Consider 21 antimony-doped crystals. For each of them, maximum gap near the Fermi level and substitution energy were calculated with PBE+D3(BJ), using VASP, and the results are collected in the table.

| crystal | crystal structure | defect | max. gap near the Fermi level (eV) | substitution energy (eV) |
|---|---|---|---|---|
| WMoTeS3 | P3m1 | Sb-doped, cell of 24 atoms | 0.30 | 0.9 |
| WMoTeSe3 | P3m1 | Sb-doped, cell of 24 atoms | 0.21 | 1.0 |
| W3MoTe2Se6 | P3m1 | Sb-doped, cell of 48 atoms | 0.61 | 1.1 |
| Al3AsP2 | P3m1 | Sb-doped, cell of 48 atoms | 1.35 | 1.4 |
| Mo2TeSe3 | P3m1 | Sb-doped, −1.5% biaxial strain in the (0001) plane, cell of 54 atoms | 0.46 | 1.8 |
| WMo2Se3S3 | Cm | Sb-doped, cell of 27 atoms | 0.59 | 1.8 |
| MoSe2 | P6_3/mmc | Sb-doped, cell of 24 atoms | 0.56 | 1.9 |
| W3MoSe4S4 | Cm | Sb-doped, cell of 24 atoms | 0.71 | 2.1 |
| MoSeS | P-3m1 | Sb-doped, cell of 36 atoms | 0.32 | 2.3 |
| GaIn3Se3S | P3m1 | Sb-doped, −3% biaxial strain in the (0001) plane, cell of 32 atoms | 0.71 | 2.4 |
| WMoSe2S2 | P3m1 | Sb-doped, cell of 24 atoms | 0.64 | 2.5 |
| WMoSe3S | Cm | Sb-doped, cell of 24 atoms | 0.62 | 2.6 |
| ZnCl2 | P4_2/nmc | Sb-doped, cell of 24 atoms | 1.95 | 2.7 |
| Ga2CS | R3m | Sb-doped, cell of 28 atoms | 1.10 | 3.1 |
| W4Te3Se5 | P3m1 | Sb-doped, cell of 36 atoms | 0.39 | 3.6 |
| HfSeS | P3m1 | Sb-doped, cell of 27 atoms | 0.68 | 4.3 |
| HfS2 | CdI2 type | Sb-doped, +3% biaxial strain in the (0001) plane, cell of 27 atoms | 1.05 | 4.5 |
| WMoSeS3 | P3m1 | Sb-doped, cell of 24 atoms | 0.62 | 5.4 |
| WMoS4 | P-3m1 | Sb-doped, cell of 48 atoms | 0.29 | 5.6 |
| WMo3S8 | P-6m2 | Sb-doped, cell of 48 atoms | 0.24 | 5.7 |
| MgZnH4O4 | C2/m | Sb-doped, cell of 40 atoms | 1.78 | 6.8 |

Plotted against each other, maximum gap near the Fermi level and substitution energy would show no clear trend in this table. Both Sb-doped W3MoTe2Se6 and Sb-doped WMoSeS3 have close values of maximum gap near the Fermi level (0.61 eV and 0.62 eV), yet Sb-doped W3MoTe2Se6 has a substitution energy of 1.1 eV and Sb-doped WMoSeS3 one of 5.4 eV. For these neutral defects, the energies correspond to exchanging atoms with the pure elements.